For 10 crystals that contain fluorine, the mean nearest-neighbour distance, band gap, formation energy and effective electron mass were calculated with r2SCAN in the unnamed code. The results follow. It should be kept in mind that such calculations do not establish whether these crystals can all be made. Some exist only on paper.

\begin{tabular}{lrrrr}
\hline
crystal & mean nearest-neighbour distance (Å) & band gap (eV) & formation energy (eV/atom) & electron mass (mₑ) \\
\hline
SrCa2F6 (P-3m1) & 2.36 & 7.739 & -4.2308 & 0.6 \\
Sr2CaMgF8 (I4/mmm) & 2.30 & 7.018 & -4.0332 & 0.6 \\
La2BiClF2 (P4mm) & 2.74 & 0.468 & -2.9166 & 0.3 \\
Rb2KF3 (C2/c) & 2.72 & 6.508 & -2.8852 & 0.5 \\
RbSbF6 (R-3) & 2.03 & 6.274 & -2.7892 & 0.8 \\
CsZnF3 (cubic perovskite) & 2.28 & 4.615 & -2.7515 & 0.4 \\
In2SiF6 (Fm-3m) & 1.99 & 4.085 & -2.7346 & 0.5 \\
AgBiF4 (Cmmm) & 2.29 & 1.923 & -2.0020 & 0.8 \\
Nb2Ag2N3F3 (C2) & 2.05 & 1.472 & -1.4243 & 1.6 \\
MgZnH3F (Amm2) & 1.83 & 2.078 & -0.8341 & 0.4 \\
\hline
\end{tabular}

Crystals with a higher formation energy tend to have a smaller mean nearest-neighbour distance. An exception is AgBiF4. With a higher formation energy than RbSbF6 (-2.0020 eV/atom and -2.7892 eV/atom), it has the larger mean nearest-neighbour distance (2.29 Å and 2.03 Å). The largest mean nearest-neighbour distance in the table belongs to La2BiClF2 (2.74 Å), the smallest to MgZnH3F (1.83 Å).